## Calculated elastic constant C33, minimum optical phonon frequency and band gap of crystals of space group P-4m2

Below are 7 crystals of space group P-4m2. The elastic constant C33, minimum optical phonon frequency and band gap in the table come from PBEsol calculations run in VASP 6.6.1.

```
crystal   C33 (GPa)  min. optical phonon at Γ (cm⁻¹)  band gap (eV)
CsKMgS2          52                             42.1           1.99
Pd2NCl          263                            114.8           0.00
CsKZnSe2         51                             34.8           0.71
Zn4Se3S          92                             53.7           1.38
TiVC2           271                            208.3           0.00
InB3P4          257                             67.7           0.00
Pt2NCl          261                            101.8           0.00
```

Every crystal holds the same rank in minimum optical phonon frequency as in elastic constant C33. Of all entries, TiVC2 has the highest elastic constant C33 (271 GPa), while the elastic constant C33 of CsKZnSe2 is lowest (51 GPa). PBEsol band gaps are usually smaller than measured values.